The table below lists the minimum direct gap and density of 17 crystals that contain arsenic, calculated with r2SCAN+D3(BJ) in GPAW.

<table>
<tr><th>crystal</th><th>structure</th><th>minimum direct gap (eV)</th><th>density (g/cm³)</th></tr>
<tr><td>GaInAs2</td><td>R3m</td><td>0.195</td><td>5.495</td></tr>
<tr><td>InAs</td><td>wurtzite</td><td>0.234</td><td>5.639</td></tr>
<tr><td>AlGa3Sb2As2</td><td>Cm</td><td>0.353</td><td>5.137</td></tr>
<tr><td>CaMg2AsN</td><td>P4/mmm</td><td>0.509</td><td>3.505</td></tr>
<tr><td>In2AsP</td><td>R3m</td><td>0.562</td><td>5.236</td></tr>
<tr><td>Ga3SbAs2</td><td>I-4m2</td><td>0.594</td><td>5.454</td></tr>
<tr><td>In3AsP2</td><td>Imm2</td><td>0.754</td><td>5.083</td></tr>
<tr><td>Al4Sb3As</td><td>P3m1</td><td>0.768</td><td>4.161</td></tr>
<tr><td>As2Se3</td><td>C2/m</td><td>0.828</td><td>5.387</td></tr>
<tr><td>CuAsPCl</td><td>P3m1</td><td>0.831</td><td>4.570</td></tr>
<tr><td>CaZn2As2</td><td>P-3m1</td><td>0.932</td><td>5.225</td></tr>
<tr><td>GaAs</td><td>zinc blende</td><td>1.077</td><td>5.319</td></tr>
<tr><td>Ga2AsP</td><td>P3m1</td><td>1.337</td><td>4.758</td></tr>
<tr><td>LiBeAs</td><td>P4/nmm</td><td>1.748</td><td>3.556</td></tr>
<tr><td>Al2AsP</td><td>P-4m2</td><td>1.806</td><td>3.093</td></tr>
<tr><td>Al6AsP5</td><td>P-4m2</td><td>1.835</td><td>2.618</td></tr>
<tr><td>Al4AsP3</td><td>P3m1</td><td>2.565</td><td>2.739</td></tr>
</table>

In general, the larger the minimum direct gap, the lower the density, although the trend is not strict. The trend does not hold for every pair. GaAs has the larger minimum direct gap (1.077 eV against 0.509 eV), yet its density is higher than that of CaMg2AsN (5.319 g/cm³ against 3.505 g/cm³).

Likewise, As2Se3 has a larger minimum direct gap than AlGa3Sb2As2, 0.828 eV against 0.353 eV, while the density of As2Se3 is higher than that of AlGa3Sb2As2, 5.387 g/cm³ against 5.137 g/cm³. Of the crystals in the table, 5 contain aluminium. Their mean density is 3.550 g/cm³, against 4.936 g/cm³ for the others.

These results say nothing about whether each crystal can be made, and some of the crystals are known only from calculations.